The table listed the ionisation energy and minimum direct gap of 10 films that contain silicon, calculated with HSE06@PBE in GPAW. Before these calculations, all structures had been relaxed using PBE.

```
crystal         crystal structure                     film  ionisation energy (eV)  minimum direct gap (eV)
Lu2Si2O7(110)                C2/m                   15.9 Å                    8.04                    5.897
Y2Si2SeO6(110)                  –  11 Å, Se at the surface                    7.21                    5.266
TaSi2BiO8(100)              I-4m2                    6.9 Å                    7.58                    4.236
SiC(10-10)               wurtzite          8.0 Å, H-capped                    5.57                    4.184
Si3GeO8(001)                 Immm                    9.2 Å                    8.86                    4.033
GeSiC2(110)                 I-42d         11.1 Å, H-capped                    5.37                    2.972
SiGe(10-10)                  R-3m          5.7 Å, H-capped                    5.35                    2.347
ZnSiN2(11-20)                P3m1                   13.8 Å                    6.00                    2.303
Si3Ge(001)                   P2/m          6.8 Å, H-capped                    5.01                    1.733
SiSnC2(11-20)                P3m1                    8.4 Å                    5.30                    1.012
```

- Lu2Si2O7(110) showed the largest minimum direct gap in the table (5.897 eV), while the smallest minimum direct gap, 1.012 eV, was found for SiSnC2(11-20).
- Crystals with a larger minimum direct gap tended to have a higher ionisation energy as well.
- Compared with Si3GeO8(001), Y2Si2SeO6(110) had a larger minimum direct gap, 5.266 eV against 4.033 eV, but a lower ionisation energy, 7.21 eV against 8.86 eV, contrary to the tendency.
- Taken separately, the 4 crystals that contain oxygen averaged 4.858 eV in minimum direct gap, while the others averaged 2.425 eV.
- Although the minimum direct gap of TaSi2BiO8(100) (4.236 eV) was close to that of SiC(10-10) (4.184 eV), the ionisation energy differed markedly between them, 7.58 eV against 5.57 eV.